For 8 crystals of space group F-43m, the formation energy, Fermi velocity and mean nearest-neighbour distance were computed with PBEsol using Quantum ESPRESSO 7.5, and the results are collected in the following table.

| crystal | formation energy (eV/atom) | mean Fermi velocity (×10⁵ m/s) | mean nearest-neighbour distance (Å) |
|---|---|---|---|
| MnFeNi2 | 0.103 | 1.76 | 2.435 |
| CaLiAlHg | -0.320 | 4.98 | 2.938 |
| TaMnAlNi | -0.317 | 2.97 | 2.562 |
| CuAgAuSn | 0.023 | 11.02 | 2.806 |
| ScAlCdPt | -0.565 | 5.01 | 2.819 |
| Ni2CuSn | -0.075 | 6.24 | 2.558 |
| InCu2Ag | 0.063 | 12.80 | 2.695 |
| LiAlAgAu | -0.266 | 12.15 | 2.723 |

The smallest mean nearest-neighbour distance was calculated for MnFeNi2, 2.435 Å, whereas CaLiAlHg reaches the largest mean nearest-neighbour distance in the set, 2.938 Å. When the crystals are compared in pairs, the one with the larger mean nearest-neighbour distance usually has the lower formation energy. Compare CuAgAuSn and TaMnAlNi: the mean nearest-neighbour distance is larger for CuAgAuSn (2.806 Å against 2.562 Å), whereas the formation energy of CuAgAuSn is higher (0.023 eV/atom against -0.317 eV/atom). This does not follow the tendency. InCu2Ag and Ni2CuSn likewise depart from the tendency. The mean nearest-neighbour distance of InCu2Ag is larger (2.695 Å versus 2.558 Å), but its formation energy of 0.063 eV/atom is higher than the -0.075 eV/atom obtained for Ni2CuSn. For CuAgAuSn and ScAlCdPt, the mean nearest-neighbour distances agree closely (2.806 Å and 2.819 Å), while the formation energy is 0.023 eV/atom for the first and -0.565 eV/atom for the second.